Numerical experiment: bulk modulus, shear modulus, minimum optical phonon frequency and formation energy of crystals of four elements

The following table gives the bulk modulus, shear modulus, minimum optical phonon frequency and formation energy of 9 crystals of four elements. The values are results of MACE-MPA-0 calculations carried out in MACE.

```
crystal	bulk modulus (GPa)	shear modulus (GPa)	min. optical phonon at Γ (cm⁻¹)	formation energy (eV/atom)
SrZn2SbAs (P3m1)	47.5	18.37	52.93	-0.5564
Ge2SnPb3C2 (Pmm2)	59.4	18.47	33.71	0.7919
Li2MnCoP2 (P-4m2)	71.3	43.89	176.84	-0.6925
Al4GaAs4P (R3m)	83.5	36.37	52.27	-0.4738
TiAlCuAg (P4mm)	120.5	49.41	108.43	-0.1799
Ni4Ir4Si5Ge3 (Pm)	167.1	73.36	70.57	-0.4918
PdPt5SiGe2 (Amm2)	196.5	36.87	46.06	-0.4979
TiCo3Ru3Mo (P4mm)	228.3	99.96	112.35	-0.1080
Hf2Nb2MoC5 (R-3m)	300.9	175.56	-60.78	-0.5978
```

No crystal in the table exceeds Li2MnCoP2 in minimum optical phonon frequency (176.84 cm⁻¹), and none falls below Hf2Nb2MoC5 (-60.78 cm⁻¹). Between minimum optical phonon frequency and shear modulus the table reveals no consistent trend. By convention, imaginary phonon frequencies are entered in the table as negative numbers, and their presence shows that the structure is not stable as modelled.